**Density, formation energy and mean nearest-neighbour distance for a set of crystals that contain silver**

Using SevenNet with SevenNet-l3i5, I obtained density, formation energy and mean nearest-neighbour distance for 14 crystals that contain silver. These are listed in the table. The mean atomic mass is not a result of the calculations. It follows directly from the formula.

```
crystal             structure  mean atomic mass (u)  density (g/cm³)  formation energy (eV/atom)  mean nearest-neighbour distance (Å)
Li3Ag                   Fm-3m                  32.2             3.15                       −0.17                               2.8029
Y6MgAg                  P-6m2                  83.2             4.74                        0.00                               3.3862
BaAg2GeSeS3                Cm                  75.1             4.92                       −0.77                               2.4766
ScAgO2                   R-3m                  46.2             5.40                       −2.28                               2.1091
ZrCrAgSe4                P2/m                  81.0             5.66                       −0.76                               2.6453
GaAgHg2S4              Pmn2_1                  88.4             5.96                       −0.33                               2.4168
LaTiAgO4                 I4mm                  51.2             6.35                       −2.54                               2.0699
AgSbTeSe                 P3m1                 109.1             6.71                       −0.11                               2.9587
LaAgO3       cubic perovskite                  59.0             7.06                       −1.47                               2.2238
AgBiO3                    R-3                  73.0             7.88                       −0.59                               2.2076
NbAg                     Pmma                 100.4             9.42                        0.30                               2.7977
Cu4AgIr                    Pm                  92.4            11.46                        0.14                               2.5780
Ag3Pt              Cu3Au type                 129.7            12.47                        0.01                               2.9013
AgIr                     Cmmm                 150.0            15.24                        0.40                               2.7355
```

Crystals with a larger mean nearest-neighbour distance mostly have a higher formation energy as well. This does not hold for Li3Ag and Cu4AgIr. Although Li3Ag has the larger mean nearest-neighbour distance (2.8029 Å against 2.5780 Å), its formation energy of −0.17 eV/atom is lower than that of Cu4AgIr, 0.14 eV/atom. Of all the crystals, Y6MgAg has the largest mean nearest-neighbour distance, at 3.3862 Å, and LaTiAgO4 has the smallest, at 2.0699 Å.